## Table of films that contain bismuth with their computed surface energy, mean nearest-neighbour distance and density of states near the Fermi level

For 9 films that contain bismuth we calculated the surface energy, mean nearest-neighbour distance and density of states near the Fermi level with PBE in the unnamed plane-wave code, and the table collects the results.

\begin{tabular}{lrrrrr}
\hline
crystal & crystal structure & film & surface energy (J/m²) & mean nearest-neighbour distance (Å) & DOS within 0.2 eV of the Fermi level (states/eV per atom) \\
\hline
RuBiO3(11-20) & R3c & 5.8 Å & 0.7 & 2.00 & 0.7 \\
In2Ni3Bi2(001) & C2/m & 15.7 Å & 0.5 & 2.63 & 0.5 \\
ZnSiBi2(11-20) & R3m & 6.8 Å & 0.2 & 2.66 & 0.5 \\
CuBi(11-20) & NiAs type & 8.8 Å & 0.5 & 2.66 & 0.3 \\
PtBi2(10-10) & P31m & 17.3 Å & 0.7 & 2.78 & 0.5 \\
PdBi2(010) & C2/m & 8.7 Å & 0.6 & 2.79 & 0.5 \\
HfPtBi(110) & I4mm & 7.2 Å & 1.0 & 2.82 & 0.7 \\
BaPd2BiSb(010) & Pmm2 & 17.1 Å & 0.6 & 2.87 & 0.6 \\
GaBi(100) & P4/nmm & 4.7 Å & 0.3 & 3.04 & 0.3 \\
\hline
\end{tabular}

As a rough pattern, crystals with a higher density of states near the Fermi level also tend to have a higher surface energy, though not every pair follows it. ZnSiBi2(11-20) and CuBi(11-20) go against the trend. ZnSiBi2(11-20) has the higher density of states near the Fermi level of the two (0.5 states/eV per atom versus 0.3 states/eV per atom), but its surface energy of 0.2 J/m² is lower than the 0.5 J/m² we get for CuBi(11-20). BaPd2BiSb(010) and PtBi2(10-10) break the pattern too. BaPd2BiSb(010) has the higher density of states near the Fermi level of the two (0.6 states/eV per atom against 0.5 states/eV per atom), but its surface energy of 0.6 J/m² is lower than the 0.7 J/m² of PtBi2(10-10). If you scan the surface energy column, the top value belongs to HfPtBi(110) with 1.0 J/m² and the bottom value to ZnSiBi2(11-20) with 0.2 J/m².